This table holds calculated volume per atom and formation energy for 14 crystals that contain hafnium. The method is SevenNet-l3i5+D3(BJ), the program SevenNet. Mean atomic masses are taken from the formulas, not from the calculations.

| crystal | structure | volume per atom (Å³) | formation energy (eV/atom) | mean atomic mass (u) |
|---|---|---|---|---|
| ZrHfSiGeO8 | I-4m2 | 11.422 | −2.90 | 41.5 |
| ZrHfI4Cl4 | P2 | 34.077 | −1.57 | 91.9 |
| Hf4SeS7 | P3m1 | 22.017 | −1.66 | 84.8 |
| Hf3SnS8 | P2/m | 21.812 | −1.41 | 75.9 |
| ZrHf2Si3O12 | P1 | 16.653 | −3.01 | 40.2 |
| HfCd4SiO8 | P2/m | 12.110 | −1.91 | 56.0 |
| HfSi2SnO8 | I-4m2 | 10.826 | −2.71 | 40.1 |
| HfO2 | rutile | 12.562 | −3.59 | 70.2 |
| HfSi5N8 | R-3m | 9.076 | −1.10 | 30.8 |
| Sr2HfSnO6 | P4/mcc | 13.597 | −2.93 | 56.8 |
| ZrHfPb2O6 | R3m | 14.658 | −2.56 | 78.0 |
| SrHfO3 | cubic perovskite | 13.978 | −3.46 | 62.8 |
| HfO2 | P4_2/nmc | 11.026 | −3.58 | 70.2 |
| Sr2HfTiO6 | Pmm2 | 13.138 | −3.33 | 49.8 |

The largest volume per atom in the table belongs to ZrHfI4Cl4, 34.077 Å³, the smallest to HfSi5N8, 9.076 Å³. Crystals with a higher mean atomic mass mostly have a larger volume per atom as well. HfO2 (P4_2/nmc) and ZrHf2Si3O12 run against this: HfO2 (P4_2/nmc) has the higher mean atomic mass (70.2 u against 40.2 u), yet its volume per atom is smaller (11.026 Å³ against 16.653 Å³).